**Lattice parameter c, minimum direct gap and mean nearest-neighbour distance of crystals of space group P-4m2 that contain oxygen from calculation**

We calculate the lattice parameter c, minimum direct gap and mean nearest-neighbour distance of 11 crystals of space group P-4m2 that contain oxygen with revTPSS, using VASP 6.6.1, and collect the results in the table below.

```
crystal  c (Å)  minimum direct gap (eV)  mean nearest-neighbour distance (Å)
TaAlO4   5.136                     3.08                                1.915
HfTiO4   5.122                     2.46                                1.997
ScNbO4   5.195                     2.19                                2.024
ZrTiO4   5.171                     2.50                                2.003
HfSnO4   5.295                     2.10                                2.048
NbAlO4   5.150                     2.30                                1.908
YTaO4    5.381                     2.82                                2.109
LuNbO4   5.246                     2.07                                2.067
LaNbO4   5.738                     2.09                                2.165
LaTaO4   5.732                     2.59                                2.170
ZrHfO4   5.193                     4.44                                2.076
```

As the lattice parameter c rises, the mean nearest-neighbour distance tends to rise too. HfSnO4 and ZrHfO4 go against the tendency. The lattice parameter c of HfSnO4 is larger (5.295 Å, compared with 5.193 Å), and still its mean nearest-neighbour distance is smaller: 2.048 Å compared with 2.076 Å.